**The mean nearest-neighbour distance, density of states near the Fermi level and layer spacing of sheets that contain germanium, calculated**

For 7 sheets that contain germanium, the table shows mean nearest-neighbour distance, density of states near the Fermi level and layer spacing. These are results of PBE+D3(BJ) calculations run in GPAW 26.7.0.

| crystal | form | mean nearest-neighbour distance (Å) | DOS within 0.2 eV of the Fermi level (states/eV per atom) | layer spacing (Å) |
|---|---|---|---|---|
| GeSeS | 3 layers | 2.4783 | 0.123 | 5.86 |
| Ge2P2Te | 2 layers | 2.4279 | 0.404 | 10.10 |
| Al2GePbI2 | 2 layers | 2.8310 | 0.340 | 12.02 |
| Al2GeI2 | turned 180°, I over I | 2.7417 | 0.213 | 10.56 |
| GeSe2 | turned 180°, Se over Se | 2.5659 | 0.298 | 6.74 |
| Tl2GePbTe2 | turned 180°, Te over Te | 2.8127 | 0.096 | 13.09 |
| CrMoGe2Te6 | 2 layers | 2.6008 | 0.286 | 6.51 |

- As a rule, though with exceptions, a crystal with a larger layer spacing here also has a larger mean nearest-neighbour distance.
- One exception: Ge2P2Te has a larger layer spacing than CrMoGe2Te6, 10.10 Å against 6.51 Å, but a smaller mean nearest-neighbour distance, 2.4279 Å against 2.6008 Å.
- At the top of the range in layer spacing stands Tl2GePbTe2, with 13.09 Å. At the bottom stands GeSeS, with 5.86 Å.